# Band gaps of crystals of three elements

Below are band gaps for 6 crystals of three elements. The values were computed with LDA+U, using VASP. The calculations use structures relaxed earlier with PBE. The mean atomic mass is not a calculated result. It follows from the formula.

```json
[
  {"crystal": "LiErTa", "structure": "P6_3/mmc", "mean atomic mass (u)": 118.4, "band gap (eV)": 0.000},
  {"crystal": "TiTaO4", "structure": "P2_1/c", "mean atomic mass (u)": 48.8, "band gap (eV)": 0.000},
  {"crystal": "Fe3PO7", "structure": "R3m", "mean atomic mass (u)": 28.2, "band gap (eV)": 1.640},
  {"crystal": "NaGdO2", "structure": "I4_1/amd", "mean atomic mass (u)": 53.1, "band gap (eV)": 3.427},
  {"crystal": "ZrTiO4", "structure": "Pmn2_1", "mean atomic mass (u)": 33.8, "band gap (eV)": 3.554},
  {"crystal": "MgZnF4", "structure": "Cmmm", "mean atomic mass (u)": 27.6, "band gap (eV)": 5.166}
]
```

The table shows a tendency toward a lower mean atomic mass in crystals with a larger band gap. One exception: NaGdO2, with band gap 3.427 eV, has a mean atomic mass of 53.1 u, while TiTaO4, with band gap 0.000 eV, has 48.8 u. So NaGdO2 has the larger band gap but its mean atomic mass is higher.